We run the unnamed code with r2SCAN on 17 crystals that contain rhodium and report their calculated bulk modulus, elastic constant C33 and product of resistivity and mean free path in the table.

\begin{tabular}{lrrrr}
\hline
crystal & structure & bulk modulus (GPa) & C33 (GPa) & resistivity × mean free path (×10⁻¹⁶ Ω m²) \\
\hline
PtRhIr2 & I4/mmm & 327 & 497 & 4.1 \\
PtRhMo2 & P4mm & 272 & 405 & 9.2 \\
TiAl2Rh & P3m1 & 127 & 260 & 10.0 \\
Pt2RhIr & P3m1 & 291 & 438 & 5.1 \\
AgRhIr2 & P3m1 & 246 & 384 & 6.0 \\
Cu2PtRh & P4mm & 211 & 227 & 7.3 \\
Al2RhIr & P3m1 & 176 & 393 & 8.1 \\
AgRhRu2 & P3m1 & 225 & 352 & 6.0 \\
Cu2RhIr & P3m1 & 230 & 362 & 7.4 \\
PtRhRu2 & P4mm & 303 & 481 & 4.5 \\
AgRh2Ru & P3m1 & 218 & 324 & 6.5 \\
Al2CuRh & P3m1 & 139 & 274 & 8.7 \\
PtRhRu2 & I4/mmm & 309 & 480 & 3.9 \\
Al2RhIr & P4/mmm & 232 & 343 & 20.1 \\
Cu2AgRh & P3m1 & 165 & 257 & 7.8 \\
AlRh & P3m1 & 159 & 360 & 7.7 \\
Ag2RhIr & P3m1 & 179 & 265 & 8.1 \\
\hline
\end{tabular}

Crystals with a higher bulk modulus mostly have a smaller product of resistivity and mean free path. Al2RhIr (P4/mmm) and AlRh run against this tendency: Al2RhIr (P4/mmm) has the higher bulk modulus of the two (232 GPa against 159 GPa), yet its product of resistivity and mean free path, 20.1 ×10⁻¹⁶ Ω m², is larger than that of AlRh, 7.7 ×10⁻¹⁶ Ω m².